### Formation energy, minimum direct gap and lattice parameter a in crystals of space group Fm-3m

The formation energy, minimum direct gap and lattice parameter a of 6 crystals of space group Fm-3m were calculated with MS2, using VASP, and are collected in the table.

```
crystal    formation energy (eV/atom)  minimum direct gap (eV)  a (Å)
Sr2VAlO6                      -3.0320                     1.57   7.60
Sr2TaAlO6                     -3.2598                     3.83   7.78
Sr2NbAlO6                     -3.1361                     3.09   7.82
K2TaNbO6                      -2.6653                     1.92   8.03
Li6MgCl8                      -1.9408                     7.03  10.20
Li6MgI8                       -1.3333                     4.08  11.93
```

In most cases, the lattice parameter a is larger where the formation energy is higher. The tendency does not hold for Sr2VAlO6 relative to Sr2TaAlO6: with -3.0320 eV/atom against -3.2598 eV/atom, Sr2VAlO6 has the higher formation energy, but its lattice parameter a of 7.60 Å is smaller than that of Sr2TaAlO6, 7.78 Å. For Sr2VAlO6 7.60 Å, Sr2NbAlO6 7.82 Å, Sr2TaAlO6 7.78 Å, which differ only in one element taken down a group, the lattice parameter a rises at some steps and falls at others. The 3 crystals that contain strontium have a mean lattice parameter a of 7.73 Å, the others one of 10.05 Å.